For 9 crystals of three elements, Grüneisen parameter and elastic constant C13 were calculated with PET-OMAD-S in UPET. The table sums up what came out.

```
crystal	Grüneisen parameter at 300 K	C13 (GPa)
Sc2InN3 (I4/mmm)	1.963	120.3
WMoC2 (P-3m1)	1.876	217.4
Ta2MoN3 (P-6m2)	1.712	193.6
ScCu2Si2 (I4/mmm)	1.671	91.1
BaZn2P2 (I4/mmm)	1.645	33.3
VWSi4 (P4/mmm)	1.635	93.2
HfTaC2 (P-3m1)	1.603	154.8
Zn3Te2S (I-4m2)	1.048	42.9
GeSnPb2 (P-4m2)	0.394	31.3
```

Sorting by Grüneisen parameter mostly sorts by elastic constant C13 as well: crystals with a larger Grüneisen parameter generally show a higher elastic constant C13. ScCu2Si2 and HfTaC2 are a case where it does not hold. ScCu2Si2 has 1.671 for Grüneisen parameter and HfTaC2 has 1.603, yet the elastic constant C13 of ScCu2Si2 is lower, at 91.1 GPa against 154.8 GPa. The largest Grüneisen parameter in the table belongs to Sc2InN3, at 1.963, and the smallest to GeSnPb2, at 0.394.